The following table summarizes the outward shift of the neighbours and maximum shift of a host atom of 9 indium vacancies, as calculated with MACE at the MACE-MPA-0+D3(BJ) level.

| crystal | crystal structure | defect | mean outward shift of neighbours (Å) | max. shift of a host atom (Å) |
|---|---|---|---|---|
| Ga2In2TeSe3 | P3m1 | In vacancy (next to 1 Ga and 3 Te), cell of 31 atoms | -0.183 | 2.10 |
| In5Sb2As3 | R3m | In vacancy (site 1 of 5), cell of 29 atoms | -0.636 | 2.19 |
| AlInO3 | R32 | In vacancy, cell of 39 atoms | 0.090 | 0.43 |
| Ga2In2AsP3 | Cmm2 | In vacancy, cell of 31 atoms | -0.305 | 0.52 |
| GaInO3 | R3c | In vacancy, cell of 39 atoms | 0.140 | 0.18 |
| GaIn3Se4 | P3m1 | In vacancy (site 3 of 3), cell of 31 atoms | -0.765 | 1.37 |
| AlInSbP | R3m | In vacancy, cell of 27 atoms | -0.219 | 0.49 |
| InSe | P6_3/mmc | In vacancy, cell of 31 atoms | -0.754 | 1.36 |
| In2SbAs | P3m1 | In vacancy (next to 3 As and 1 Sb), +1% biaxial strain in the (0001) plane, cell of 35 atoms | -0.272 | 0.57 |

The largest outward shift of the neighbours in the table is found for the In vacancy in GaInO3 (0.140 Å), and the smallest for the In vacancy in GaIn3Se4 (-0.765 Å). Crystals with a larger outward shift of the neighbours tend to have a smaller maximum shift of a host atom. A deviation is observed for the In vacancy in Ga2In2TeSe3 compared with the In vacancy in Ga2In2AsP3. Its outward shift of the neighbours is larger (-0.183 Å against -0.305 Å), but its maximum shift of a host atom (2.10 Å) is larger than that of the In vacancy in Ga2In2AsP3 (0.52 Å). For the 3 crystals that contain selenium, the outward shift of the neighbours averages -0.567 Å, against -0.200 Å for all other entries.